**Films that contain arsenic: ionisation energy and minimum direct gap**

The table lists the ionisation energy and minimum direct gap of 7 films that contain arsenic, as calculated with revTPSS in VASP. The structures used had been relaxed beforehand with PBE.

| crystal | crystal structure | film | ionisation energy (eV) | minimum direct gap (eV) |
|---|---|---|---|---|
| CaMg2BiAs(11-20) | – | 10 Å, As at the surface | 3.88 | 0.8 |
| AlGa2Sb2As(100) | Imm2 | 8.6 Å | 4.73 | 0.5 |
| Al2SbAs(100) | P-4m2 | 19.1 Å | 4.95 | 1.2 |
| Ga3InAs4(010) | Cm | 6.2 Å | 5.32 | 1.0 |
| AlAs(110) | zinc blende | 22.3 Å | 5.42 | 1.6 |
| Al2AsP(11-20) | R3m | 9.9 Å | 5.55 | 1.2 |
| Al4SbAs2P(11-20) | R3m | 4.1 Å | 5.65 | 2.0 |

A general tendency is observed for the ionisation energy and the minimum direct gap to rise together. The tendency is not followed by AlGa2Sb2As(100) and CaMg2BiAs(11-20). Although the ionisation energy of AlGa2Sb2As(100) is higher (4.73 eV against 3.88 eV), its minimum direct gap is smaller than that of CaMg2BiAs(11-20) (0.5 eV against 0.8 eV). The highest ionisation energy in the table is found for Al4SbAs2P(11-20) (5.65 eV), the lowest for CaMg2BiAs(11-20) (3.88 eV).